Using VASP with HSE06, we calculated the band gaps of 9 crystals that contain bromine. The results are tabulated here. Crystal structures were relaxed beforehand with r2SCAN. No calculation enters the mean atomic mass, which is fixed by the formula.

```
crystal,mean atomic mass (u),band gap (eV)
CsPbI2Br (P4/mmm),134.76,1.969
Li2IBr (P4/mmm),55.17,5.476
Bi2Se2IBr (Pmn2_1),130.45,2.209
NaBr (rock salt),51.45,5.438
AuBr (rock salt),138.44,0.000
CuBr (zinc blende),71.72,2.178
Rb2CuBr2Cl2 (Cmce),66.46,2.367
Cs2ScCoBr6 (P-3m1),84.91,2.006
NaBrO3 (R3m),30.18,4.862
```

In general, band gap falls as mean atomic mass rises in this set. This does not hold for Li2IBr and NaBrO3: Li2IBr has the higher mean atomic mass (55.17 u against 30.18 u), but its band gap is larger (5.476 eV against 4.862 eV). Band gaps range from 0.000 eV for AuBr to 5.476 eV for Li2IBr.